# Computed values: mean nearest-neighbour distance, band gap, energy above the bulk and layer spacing of sheets that contain selenium

Here are 8 sheets that contain selenium. For each one the table gives the mean nearest-neighbour distance, band gap, energy above the bulk and layer spacing. These are calculated values, from rVV10 runs in VASP 6.6.1.

| crystal | form | mean nearest-neighbour distance (Å) | band gap (eV) | energy above the bulk (J/m²) | layer spacing (Å) |
|---|---|---|---|---|---|
| GeSb2Te3Se | 2 layers | 2.9777 | 0.000 | 0.6 | 13.9224 |
| GeSnSe2 | 3 layers | 2.6768 | 0.517 | 0.6 | 5.7594 |
| MoTeSe | 4 layers | 2.6468 | 0.000 | 0.5 | 6.8522 |
| MoSeS | 5 layers | 2.4852 | 0.000 | 0.5 | 6.4037 |
| GaInSe2 | 4 layers | 2.5744 | 0.783 | 0.5 | 4.8117 |
| TiSeS | 3 layers | 2.4862 | 0.000 | 0.4 | 5.9607 |
| AsSe2 | 2 layers | 2.4359 | 1.113 | 0.4 | 5.1600 |
| Hf2SeS3 | 2 layers | 2.5858 | 0.901 | 0.4 | 5.9904 |

On the whole, a crystal with a larger band gap has a smaller layer spacing. This is a tendency, not a law. Hf2SeS3 and GeSnSe2 break the pattern. With 0.901 eV against 0.517 eV, Hf2SeS3 has the larger band gap. Its layer spacing of 5.9904 Å is larger than the 5.7594 Å of GeSnSe2.